Computed values of bulk modulus, lattice parameter a, density and Young's modulus for crystals of space group P4mm that contain germanium

For 6 crystals of space group P4mm that contain germanium, the bulk modulus, lattice parameter a, density and Young's modulus were calculated with r2SCAN, using the unnamed code, and the results are collected in the following table.

```
crystal	bulk modulus (GPa)	a (Å)	density (g/cm³)	Young's modulus (GPa)
WMoSi2Ge2	203.0	3.26	9.376	412.18
NbWSi3Ge	195.5	3.26	8.350	385.69
TaWSi2Ge2	192.1	3.29	10.638	381.25
TiWGe2	168.6	3.39	10.083	231.53
TiMoGe2	161.1	3.39	7.736	224.20
GeSnO2	42.2	3.69	5.819	58.96
```

When the crystals are sorted by bulk modulus, they fall in exactly the same order as when sorted by Young's modulus, without exception. Averaged over the 3 crystals that contain silicon, the Young's modulus comes to 393.04 GPa, against 171.56 GPa for the crystals that do not. The Young's modulus ranges from 58.96 GPa for GeSnO2 to 412.18 GPa for WMoSi2Ge2.